We calculate the band gaps of 17 crystals that contain chlorine with LDA, using VASP, and collect the results in the table below. The crystal structures were relaxed with PBE+D3(BJ) before these calculations. The column with the mean atomic mass follows from the formula and does not depend on the calculations. As a rule, LDA gives band gaps below the measured ones.

| crystal | mean atomic mass (u) | band gap (eV) |
|---|---|---|
| LuYCl6 (C2) | 60 | 4.45 |
| CaCdCl4 (C2/m) | 49 | 3.48 |
| CdCl2 (R-3m) | 61 | 3.11 |
| CdBiClO2 (P2_1/m) | 78 | 2.82 |
| ZrBr2Cl2 (P2) | 64 | 2.69 |
| AlAuCl4 (C2/m) | 61 | 1.29 |
| HfTiN2Cl2 (P2_1/m) | 54 | 0.99 |
| TaCl4 (C2/m) | 65 | 0.96 |
| TaNbCl8 (C2) | 56 | 0.90 |
| Ti2Cd2P3Cl3 (C2/m) | 52 | 0.24 |
| RuWAs2Cl2 (P-6m2) | 84 | 0.00 |
| Zr2AlPd3Cl2 (I-4m2) | 75 | 0.00 |
| VWAs2Cl2 (P-6m2) | 76 | 0.00 |
| ZrVAs2Cl2 (Pm) | 60 | 0.00 |
| CrWAs2Cl2 (P-6m2) | 76 | 0.00 |
| VCl3 (R-3) | 39 | 0.00 |
| Fe2AsCl (P4mm) | 56 | 0.00 |

Knowing the mean atomic mass of a crystal here tells you little about its band gap. With mean atomic masses of 61 u and 60 u, CdCl2 and ZrVAs2Cl2 are close in mean atomic mass, yet their band gaps (3.11 eV against 0.00 eV) are clearly apart. Split the table into the 5 crystals that contain arsenic and the rest. The mean band gap is 0.00 eV in the first group and 1.74 eV in the second.